## Longitudinal speed of sound and elastic constant C12 for crystals that contain chlorine

Using PET-MAD-S 1.6 as implemented in UPET, the longitudinal speed of sound and elastic constant C12 were calculated for 9 crystals that contain chlorine. The results are shown below. Keep in mind that the mean atomic mass needs no calculation of this kind, since the formula alone fixes it.

```
crystal            structure  longitudinal speed of sound (km/s)  mean atomic mass (u)  C12 (GPa)
CaClF                 P4/nmm                                5.29                  31.5         34
NaLiCl2               P4/mmm                                5.15                  25.2         22
Li6CdCl8               Fm-3m                                4.66                  29.2         21
K2ClF                 P4/mmm                                4.45                  33.2         22
Na2Zr3Cl8                R3m                                4.01                  46.4         25
CsCdCl3     cubic perovskite                                3.74                  70.3         20
Cs2LiLaCl6             Fm-3m                                3.25                  62.4         14
K2PtCl6                Fm-3m                                2.83                  54.0         11
TlCl               CsCl type                                2.38                 119.9         16
```

On the whole, the longitudinal speed of sound decreases as the mean atomic mass increases. Check CsCdCl3 and K2PtCl6 for yourself. CsCdCl3 has the higher mean atomic mass (70.3 u, against 54.0 u for K2PtCl6), yet its longitudinal speed of sound (3.74 km/s) is higher than that of K2PtCl6 (2.83 km/s). In this set, no crystal has a longitudinal speed of sound above that of CaClF (5.29 km/s), and none has one below that of TlCl (2.38 km/s).